**The surface energy and mean nearest-neighbour distance of films with (100) faces**

Calculations with MACE-MPA-0 in MACE 0.3.16 supplied the surface energy and mean nearest-neighbour distance of the 9 films with (100) faces shown in the table.

```
crystal,crystal structure,film,surface energy (J/m²),mean nearest-neighbour distance (Å)
Hf3Ge2(100),P4/mbm,7.1 Å,2.0,2.7102
ThRu2Ge2(100),I4/mmm,6.4 Å,1.6,2.5651
LaNbSi2O8(100),I-4m2,6.9 Å,0.4,1.7429
ZrTiO4(100),Pmma,7.8 Å,0.6,1.9462
CoPtGe2(100),Pmn2_1,5.4 Å,1.4,2.3912
YRu2P2(100),I4/mmm,4.0 Å,1.7,2.4008
MnGaFeBi(100),Pmn2_1,6.2 Å,0.9,2.5959
Co2SeC(100),Pmn2_1,4.2 Å,0.9,1.8779
MgZnO2(100),C2/m,12.9 Å,0.7,2.1296
```

A higher surface energy tends to go with a larger mean nearest-neighbour distance, although not in every case. One departure from the trend concerns YRu2P2(100) and MnGaFeBi(100). The surface energy is 1.7 J/m² for YRu2P2(100) and 0.9 J/m² for MnGaFeBi(100), while the mean nearest-neighbour distance is 2.4008 Å and 2.5959 Å respectively, so the mean nearest-neighbour distance of YRu2P2(100) is smaller. The mean nearest-neighbour distance ranges from 1.7429 Å for LaNbSi2O8(100) to 2.7102 Å for Hf3Ge2(100).